Listed are 10 crystals that contain manganese with their transverse speed of sound and mean nearest-neighbour distance, all computed at the PET-OMat-S level in UPET 0.3.1.

```
crystal,transverse speed of sound (km/s),mean nearest-neighbour distance (Å)
Mn4Al3 (I4/mmm),4.3,2.44
NaMnFeO4 (Imma),3.3,2.00
Mn2Al3InCo2 (Fmmm),3.1,2.57
MnFe6Ge (P4/mmm),2.9,2.45
ScZrMnCo (P4mm),2.7,2.73
LaMn4Zn8 (I4/mmm),2.4,2.59
MnMo (CsCl type),2.3,2.59
MnFe3Pd2Pt2 (Pmmm),2.1,2.65
Zr3HfMn8 (P3m1),2.0,2.58
MnNiTeSe (P3m1),1.6,2.62
```

- The largest mean nearest-neighbour distance belongs to ScZrMnCo (2.73 Å), the smallest mean nearest-neighbour distance to NaMnFeO4 (2.00 Å).
- As a rule, the mean nearest-neighbour distance is smaller where the transverse speed of sound is higher.
- Against this, ScZrMnCo has a higher transverse speed of sound than Zr3HfMn8 (2.7 km/s against 2.0 km/s) but a larger mean nearest-neighbour distance (2.73 Å against 2.58 Å).